Listed below are density of states near the Fermi level and defect formation energy for 8 point defects in crystals that contain magnesium. None of the values is measured, since all come from PBEsol calculations in VASP.

| crystal | crystal structure | defect | DOS within 0.4 eV of the Fermi level (states/eV per atom) | defect formation energy (eV) |
|---|---|---|---|---|
| La6MgAl | P4/mmm | Al vacancy, cell of 31 atoms | 1.35 | 2.4 |
| Mg2Hg | Pnma | Hg interstitial, cell of 25 atoms | 0.33 | 2.2 |
| SrCa3Mg8 | P3m1 | Ca vacancy (next to 4 Ca and 12 Mg), cell of 35 atoms | 0.70 | 1.8 |
| BaMg2 | P6_3/mmc | Mg vacancy (6-fold site), cell of 35 atoms | 0.86 | 0.8 |
| MgZnAg6 | P4/mmm | Ag vacancy (next to 8 Ag and 4 Zn), cell of 31 atoms | 0.29 | 0.8 |
| Mg5In | P-62m | Mg vacancy (next to 3 In and 9 Mg), cell of 35 atoms | 0.37 | 0.5 |
| LiMg2Pt | Heusler | Li vacancy, cell of 31 atoms | 0.35 | 0.5 |
| MgAlMo4 | C2/m | Al-on-Mg antisite, cell of 36 atoms | 0.76 | −1.5 |

Knowing the defect formation energy of a crystal in this table says little about its density of states near the Fermi level. The Al vacancy in La6MgAl shows the highest defect formation energy in the table, with 2.4 eV. The Al-on-Mg antisite in MgAlMo4 lies at the other end, with −1.5 eV.

Only neutral defects are treated. The reference for the exchanged atoms is the pure elements.